We calculated the density and lattice parameter a of 6 crystals of space group P6_222 with PW91, using VASP 6.6.1, and the results are collected in the table. The column for mean atomic mass is determined by the formula alone, not by the calculations.

| crystal | density (g/cm³) | mean atomic mass (u) | a (Å) |
|---|---|---|---|
| VSi2 | 4.6 | 35.70 | 4.5785 |
| NbSi2 | 5.5 | 49.69 | 4.8325 |
| TaGe2 | 10.9 | 108.74 | 5.0263 |
| TiSi2 | 4.0 | 34.68 | 4.7406 |
| CrSi2 | 5.0 | 36.06 | 4.4156 |
| TaSi2 | 8.9 | 79.04 | 4.8206 |

The mean atomic mass and the lattice parameter a tend to move together. A higher mean atomic mass usually comes with a larger lattice parameter a, but not in every case. CrSi2 does not fit this tendency: its mean atomic mass is higher than that of TiSi2 (36.06 u against 34.68 u), yet its lattice parameter a is smaller (4.4156 Å against 4.7406 Å).

As a rule, PW91 gives volumes a little larger than measurement, so the densities it gives are a little too low.